For 6 crystals of space group R-3m that contain sulfur, we worked out the lattice parameter a and density of states near the Fermi level. The method was rVV10, and the program was the unnamed code. The table shows the values.

| crystal | a (Å) | DOS within 0.2 eV of the Fermi level (states/eV per atom) |
|---|---|---|
| MnS2 | 3.36 | 0.26 |
| TiS2 | 3.44 | 0.13 |
| Sb2P2S3 | 3.48 | 0.26 |
| Sb2As2S3 | 3.92 | 0.16 |
| PbS2 | 4.02 | 0.50 |
| Hg2SeS | 4.05 | 0.53 |

Crystals with a larger lattice parameter a mostly have a higher density of states near the Fermi level as well. This is a trend, not a strict rule. Compare Sb2As2S3 with MnS2. The lattice parameter a is larger for Sb2As2S3 (3.92 Å) than for MnS2 (3.36 Å). But the density of states near the Fermi level of Sb2As2S3 (0.16 states/eV per atom) is lower than that of MnS2 (0.26 states/eV per atom).